Computed bulk modulus, Poisson's ratio, minimum optical phonon frequency and longitudinal speed of sound in crystals of four elements

Here I collect 12 crystals of four elements together with their bulk modulus, Poisson's ratio, minimum optical phonon frequency and longitudinal speed of sound. All values come from my own PET-OMAD-S calculations in UPET.

```
crystal             bulk modulus (GPa)  Poisson's ratio  min. optical phonon at Γ (cm⁻¹)  longitudinal speed of sound (km/s)
Mg5ZnSeS5 (P2)                    56.5            0.356                            75.53                               5.544
NbVCO (R3m)                      224.5            0.351                           211.88                               6.753
TaNbBiAs (Imm2)                  142.8            0.307                            96.15                               4.401
In4Sb2AsP (Cm)                    48.5            0.305                            32.39                               3.746
InBSbN (R3m)                      95.6            0.304                            82.21                               4.896
AlGaIn2N4 (P-42m)                158.0            0.293                           129.35                               6.527
Hf4Mo2CN5 (P-3m1)                271.6            0.291                            52.96                               5.974
Al3Ga2Sb4As (Imm2)                52.5            0.269                            45.60                               4.397
Al6GaBP8 (P-42m)                  88.6            0.265                            96.53                               7.624
HfTaNb2C4 (I-4m2)                272.6            0.265                           135.08                               6.596
Rb2NbBiO6 (Fm-3m)                137.3            0.224                           123.66                               6.221
ZrSi4GeN8 (R3m)                  251.8            0.215                           127.06                              10.025
```

Of the crystals in the table, HfTaNb2C4 has the highest bulk modulus (272.6 GPa) and In4Sb2AsP the lowest (48.5 GPa). Broadly, I see minimum optical phonon frequency and bulk modulus rising and falling together here, in the sense that a higher minimum optical phonon frequency tends to come with a higher bulk modulus. Not every pair fits. For Rb2NbBiO6 and Hf4Mo2CN5 the minimum optical phonon frequency is 123.66 cm⁻¹ and 52.96 cm⁻¹, the bulk modulus 137.3 GPa and 271.6 GPa, so Rb2NbBiO6 has the lower bulk modulus in spite of its higher minimum optical phonon frequency. Among the 3 crystals that contain carbon, the bulk modulus averages 256.2 GPa. Among the others it averages 114.6 GPa. With 129.35 cm⁻¹ and 127.06 cm⁻¹, AlGaIn2N4 and ZrSi4GeN8 are almost equal in minimum optical phonon frequency. Their bulk modulus, however, is 158.0 GPa and 251.8 GPa.